For 12 barium-doped crystals the table gives distance to the site's neighbours and change in volume per atom. The numbers were calculated with PBEsol, run in VASP.

```
crystal,crystal structure,defect,mean distance to neighbours (Å),change in volume (%)
Cs2KAgF6,Fm-3m,"Ba-doped, cell of 40 atoms",2.431,2.540
LiLa4AuO8,Cmmm,"Ba-doped, cell of 28 atoms",2.564,2.421
K2MoO4,C2/m,"Ba-doped, cell of 28 atoms",2.712,0.209
K2NaCl3,P-3m1,"Ba-doped, cell of 24 atoms",3.069,5.378
CsCl,rock salt,"Ba-doped, cell of 32 atoms",3.098,-1.802
RbYS2,R-3m,"Ba-doped, cell of 28 atoms",3.171,-1.632
SrCd2As2,P-3m1,"Ba-doped, cell of 30 atoms",3.212,1.110
LaIr2,cubic Laves,"Ba-doped, cell of 24 atoms",3.250,0.925
LaCeRu4,F-43m,"Ba-doped, cell of 24 atoms",3.258,1.864
LaAlTe3,I-4m2,"Ba-doped, cell of 25 atoms",3.322,2.598
SrAg2Si2,I4/mmm,"Ba-doped, cell of 25 atoms",3.366,1.357
Sr,fcc,"Ba-doped, cell of 27 atoms",4.220,0.222
```

The largest change in volume per atom belongs to Ba-doped K2NaCl3, at 5.378 %, and the smallest change in volume per atom to Ba-doped CsCl, at -1.802 %. In this table, change in volume per atom and distance to the site's neighbours show no clear relation.